Crystals of four elements: mean nearest-neighbour distance and effective hole mass

This table covers 12 crystals of four elements and gives mean nearest-neighbour distance and effective hole mass for each. The values come from r2SCAN+rVV10 calculations run in the unnamed plane-wave code.

```
crystal     structure  mean nearest-neighbour distance (Å)  hole mass (mₑ)
Li4TiCO6           C2                                1.657           1.923
Ti2SiSnO8        Cmm2                                1.864           1.708
ScAlSb2O6         R3m                                1.952           1.801
Li2TaNbO6         R-3                                1.971           1.676
AgBP2S6            C2                                2.038           0.915
GaAg2BS4          I-4                                2.131           0.826
Sr2HfSnO6       Fm-3m                                2.202           1.202
Pd2SiGeS6          Cm                                2.215           1.004
ZnBe3Te3S         R3m                                2.307           0.321
LaTa2AlS8          Cm                                2.328           1.812
GeSnPb6Se8         Cm                                2.701           0.516
Ge4SnTe4Se        R3m                                2.814           0.174
```

No crystal in the table exceeds Li4TiCO6 in effective hole mass, at 1.923 mₑ. None falls below Ge4SnTe4Se, at 0.174 mₑ. Sort the rows by mean nearest-neighbour distance, and the effective hole mass mostly falls.

One exception is LaTa2AlS8. Its mean nearest-neighbour distance is larger than that of AgBP2S6, 2.328 Å against 2.038 Å. Yet its effective hole mass is larger, 1.812 mₑ against 0.915 mₑ. The 5 crystals that contain oxygen have a mean effective hole mass of 1.662 mₑ. The others average 0.795 mₑ.